For each of 12 crystals that contain barium, the table shows the Young's modulus and volume per atom. These figures were computed with PBEsol, using VASP.

```
crystal,Young's modulus (GPa),volume per atom (Å³)
BaSrHgAs2 (P3m1),47.7,29.974
Ba2MnTeO6 (Fm-3m),104.5,13.618
Ba3MgS4 (Pm-3m),69.0,29.106
BaMoP2O8 (P-3m1),105.5,14.496
BaGeO3 (cubic perovskite),283.5,12.096
BaCd2P2 (P-3m1),87.2,24.760
Ba3SnO (Pm-3m),67.9,31.287
BaPb2S3 (P-3m1),73.6,27.822
BaWO4 (I4_1/a),66.9,16.448
BaAg2Se2 (I4/mmm),59.1,23.762
BaSrSbCl (P4/mmm),44.1,35.702
BaSr2Al3Ge3H3 (R3),97.6,19.418
```

The Young's modulus is highest for BaGeO3, at 283.5 GPa, and lowest for BaSrSbCl, at 44.1 GPa. There is a broad trend in the table. A higher Young's modulus tends to go with a smaller volume per atom, though not in every case.

Not every crystal fits. Ba3MgS4 has the higher Young's modulus (69.0 GPa, against 59.1 GPa for BaAg2Se2) but the larger volume per atom (29.106 Å³, against 23.762 Å³). BaCd2P2 and BaWO4 also go against the tendency. BaCd2P2 has the higher Young's modulus (87.2 GPa against 66.9 GPa), yet its volume per atom is larger than that of BaWO4: 24.760 Å³ against 16.448 Å³.